## Young's modulus, volume per atom and maximum zone-centre phonon frequency without LO shift of crystals that contain tin

Below, 14 crystals that contain tin are listed together with their Young's modulus, volume per atom and maximum zone-centre phonon frequency without LO shift. All values were obtained from calculations with SevenNet-l3i5 in SevenNet.

| crystal | Young's modulus (GPa) | volume per atom (Å³) | max. phonon at Γ, no LO shift (cm⁻¹) |
|---|---|---|---|
| SnSiO4 (F-43m) | 58.9 | 22.8 | 1041.84 |
| Si5SnPbC5 (P3m1) | 142.0 | 13.7 | 793.09 |
| Ba3Ti2SnO9 (Cmm2) | 200.2 | 13.8 | 687.45 |
| ZnCdSnO4 (Pmma) | 125.2 | 13.4 | 633.74 |
| Si2Ge3Sn (I-4m2) | 74.0 | 24.2 | 337.43 |
| IrSnO4 (Cmmm) | 216.5 | 11.9 | 740.11 |
| Si3SnO8 (Immm) | 340.7 | 9.1 | 879.73 |
| ZrHf2SnS8 (R3m) | 62.9 | 21.1 | 337.38 |
| Sn3N4 (P31c) | 111.3 | 17.5 | 699.36 |
| SnPbBi2O6 (R-3) | 75.2 | 16.9 | 542.18 |
| HfRuSn2O6 (C2/m) | 133.4 | 13.1 | 719.78 |
| HfSiSn2O8 (P2/m) | 259.5 | 11.4 | 799.35 |
| Mg2SnPCl3 (P4/mmm) | 69.3 | 22.8 | 267.67 |
| CuAu3Sn4 (C2/m) | 43.6 | 22.7 | 153.51 |

In most cases, the Young's modulus is lower where the volume per atom is larger. One departure is seen for Si2Ge3Sn, whose volume per atom of 24.2 Å³ is larger than the 22.7 Å³ of CuAu3Sn4, while its Young's modulus of 74.0 GPa is higher than the 43.6 GPa of CuAu3Sn4.